Recorded below are the maximum shift of a host atom and outward shift of the neighbours of 9 point defects in crystals that contain iron. Every value was calculated with PET-OMat-S using UPET.

```
crystal    crystal structure                                                                 defect  max. shift of a host atom (Å)  mean outward shift of neighbours (Å)
ZrFe2PbO6                 R3                             Fe vacancy (site 2 of 2), cell of 29 atoms                           0.49                                 0.289
Ti2FeCuO6                 R3                             Ti vacancy (site 1 of 2), cell of 39 atoms                           0.48                                 0.232
FeBO3                   R-3c                                            B vacancy, cell of 39 atoms                           0.12                                 0.120
NbFeO4                  Cmmm                                    Fe-on-Nb antisite, cell of 36 atoms                           0.15                                 0.026
FeS2                    Pnnm                                           Fe vacancy, cell of 47 atoms                           0.05                                 0.024
FePd               NiAs type                                           Fe vacancy, cell of 35 atoms                           0.08                                 0.013
TaFePb2O6              Fm-3m                                    Fe-on-Ta antisite, cell of 40 atoms                           0.09                                -0.026
Fe2Ni                 I4/mmm  Ni vacancy, −0.5% biaxial strain in the (001) plane, cell of 26 atoms                           0.04                                -0.028
Fe3Ni5Pt4               Cmmm                                           Pt vacancy, cell of 23 atoms                           0.12                                -0.059
```

On the whole, the maximum shift of a host atom is larger where the outward shift of the neighbours is larger. An exception is the Fe vacancy in FeS2: its outward shift of the neighbours is larger than that of the Pt vacancy in Fe3Ni5Pt4 (0.024 Å against -0.059 Å), yet its maximum shift of a host atom is smaller (0.05 Å against 0.12 Å). The 5 crystals that contain oxygen have a mean maximum shift of a host atom of 0.27 Å, the remainder one of 0.07 Å.